The volume per atom and Fermi velocity in the following table are calculated values. They were obtained with rev-vdW-DF2 in CP2K for 9 crystals that contain cobalt. The column with the mean atomic mass was not calculated in the simulations but taken from the formula of each crystal.

| crystal | structure | volume per atom (Å³) | mean atomic mass (u) | mean Fermi velocity (×10⁵ m/s) |
|---|---|---|---|---|
| CoB | Cmcm | 7.76 | 34.9 | 3.2 |
| CoPtO2 | R-3m | 10.42 | 71.5 | 5.8 |
| CoPdO2 | R-3m | 10.43 | 49.3 | 4.8 |
| CoSi2 | fluorite | 12.78 | 38.4 | 7.3 |
| AlCoAg | I4mm | 13.89 | 64.6 | 4.5 |
| AlCoAg2 | P4/mmm | 14.88 | 75.4 | 3.1 |
| CoMo2 | fluorite | 15.48 | 83.6 | 3.3 |
| CoTe2 | CdI2 type | 23.56 | 104.7 | 5.1 |
| La2CoNi | R3m | 25.38 | 98.9 | 2.3 |

If you compare the mean atomic mass and the volume per atom column, you will see that a higher mean atomic mass mostly goes with a larger volume per atom. CoPtO2 and CoSi2 go against this tendency. The mean atomic mass is 71.5 u for CoPtO2 and 38.4 u for CoSi2, so it is higher for CoPtO2, but the volume per atom of CoPtO2 is smaller: 10.42 Å³ compared with 12.78 Å³. With 25.38 Å³, the volume per atom of La2CoNi is the largest in this table. The volume per atom of CoB, 7.76 Å³, is the smallest.